Here we have 8 crystals of space group P6_3/mmc that contain sulfur, and for each one the table lists the longitudinal speed of sound, band gap and shear modulus, which we calculated with PBE in VASP.

\begin{tabular}{lrrr}
\hline
crystal & longitudinal speed of sound (km/s) & band gap (eV) & shear modulus (GPa) \\
\hline
CsLiS & 3.65 & 2.277 & 16 \\
Li2S & 5.88 & 3.626 & 16 \\
RbLiS & 4.29 & 2.388 & 18 \\
KLiS & 5.35 & 2.721 & 20 \\
NaLiS & 5.68 & 3.085 & 22 \\
AlAuS2 & 4.46 & 1.651 & 31 \\
Zr2SN2 & 6.82 & 0.613 & 71 \\
Hf2SN2 & 5.26 & 0.904 & 73 \\
\hline
\end{tabular}

The band gap spans from 0.613 eV for Zr2SN2 up to 3.626 eV for Li2S. A crystal with a higher shear modulus here usually has a smaller band gap, though it isn't a strict rule. Against the trend, NaLiS has a higher shear modulus than CsLiS, 22 GPa against 16 GPa, and a band gap that is larger, 3.085 eV against 2.277 eV.